**Computed band gaps across crystals of space group R3m that contain sulfur**

For 12 crystals of space group R3m that contain sulfur, band gaps were calculated with VASP at the SCAN level, and the results are collected below. The crystal structures used here had been relaxed beforehand with r2SCAN. Mean atomic masses were taken from the formulas, not from the calculations.

```
crystal    band gap (eV)  mean atomic mass (u)
Al4CdAs4S          1.914                  55.2
CaAlSbS            1.647                  55.2
Al4Cd2S7O          1.333                  40.9
MgHgS2             1.002                  72.3
Ga4CdAs4S          0.630                  72.3
HfTeS              0.443                 112.7
CdHgS2             0.367                  94.3
NbTeS              0.000                  84.2
Sn4Te3S5           0.000                  84.8
SnTeS              0.000                  92.8
CdSnTeS            0.000                  97.7
In4CdAs4S          0.000                  90.3
```

Looking across the table, mean atomic mass tends to fall as band gap rises, although the trend is not strict. For HfTeS and NbTeS, things go the other way: HfTeS leads in band gap with 0.443 eV against 0.000 eV, but its mean atomic mass is higher, at 112.7 u compared with 84.2 u. The 3 crystals that contain aluminium have a mean band gap of 1.631 eV, and the others one of 0.271 eV.